Numerical experiment: formation energy, density and mean nearest-neighbour distance of crystals of three elements

The following table gives the formation energy, density and mean nearest-neighbour distance of 14 crystals of three elements. The values are results of SevenNet-l3i5 calculations carried out in SevenNet. The column of mean atomic mass derives from the formula alone, not from the calculations.

```
crystal            formation energy (eV/atom)  density (g/cm³)  mean nearest-neighbour distance (Å)  mean atomic mass (u)
LiAlO2 (P4_12_12)                     -2.7442              2.5                                 1.82                    16
NaZnO4 (P2/m)                         -0.7479              3.7                                 1.69                    25
SiGeO4 (Pmma)                         -2.1348              2.4                                 1.65                    27
Ca3As2O8 (R-3m)                       -2.2348              3.9                                 1.85                    31
SrMgF4 (P4/mmm)                       -3.5982              3.8                                 2.30                    31
Co2NiSi6 (Immm)                       -0.4682              4.9                                 2.32                    38
SrSeO4 (F-43m)                        -1.3587              3.6                                 1.91                    38
MgZn3S4 (P3m1)                        -0.9587              3.5                                 2.37                    44
GaAlAs2 (Pm)                          -0.4165              4.3                                 2.48                    62
K2AgAs (Cmcm)                         -0.4275              3.5                                 3.00                    65
LaGdO3 (P3m1)                         -3.4304              7.3                                 2.37                    69
HfNiSi2 (Pmma)                        -0.5452              8.2                                 2.43                    73
ZrVMo2 (P2/m)                          0.0752              8.3                                 2.65                    84
Sn2TeN (Pmm2)                          0.3404              6.9                                 2.63                    95
```

On the whole, the mean atomic mass is higher where the mean nearest-neighbour distance is larger. LiAlO2 and SiGeO4 do not fit the pattern. With 1.82 Å, LiAlO2 has a larger mean nearest-neighbour distance than SiGeO4 with 1.65 Å, yet the mean atomic mass of LiAlO2 (16 u) is lower than that of SiGeO4 (27 u). Of the crystals in the table, K2AgAs has the largest mean nearest-neighbour distance, at 3.00 Å, and SiGeO4 the smallest, at 1.65 Å.